# Exercise: mean nearest-neighbour distances for a set of crystals of space group R-3m

The values in the table were not taken from experiment but calculated with vdW-DF-C09 in SIESTA: they gave the mean nearest-neighbour distances of 11 crystals of space group R-3m. The column for mean atomic mass did not come from the calculations. It was worked out from the formula.

\begin{tabular}{lrr}
\hline
crystal & mean atomic mass (u) & mean nearest-neighbour distance (Å) \\
\hline
Sb10Te3 & 123.11 & 2.999 \\
LiLa2Ag3 & 101.39 & 2.938 \\
Sb10Se3 & 111.89 & 2.923 \\
Sb10S3 & 101.06 & 2.879 \\
Bi2S3 & 102.83 & 2.807 \\
CaSi2 & 32.08 & 2.639 \\
CoPt & 127.01 & 2.626 \\
MoCl & 65.70 & 2.465 \\
GaS & 50.89 & 2.362 \\
NaGaO2 & 31.18 & 2.121 \\
C & 12.01 & 1.438 \\
\hline
\end{tabular}

Of all entries, Sb10Te3 had the largest mean nearest-neighbour distance (2.999 Å) and C the smallest mean nearest-neighbour distance (1.438 Å). As a rule, though not without exceptions, the crystals with the larger mean nearest-neighbour distance were also those with the higher mean atomic mass. For LiLa2Ag3 compared with CoPt, the tendency was reversed. The mean nearest-neighbour distance was 2.938 Å against 2.626 Å, while the mean atomic mass was 101.39 u against 127.01 u, so LiLa2Ag3 had the larger mean nearest-neighbour distance and still the lower mean atomic mass. Although their mean nearest-neighbour distances were close (2.639 Å for CaSi2, 2.626 Å for CoPt), the mean atomic masses differed clearly: 32.08 u against 127.01 u.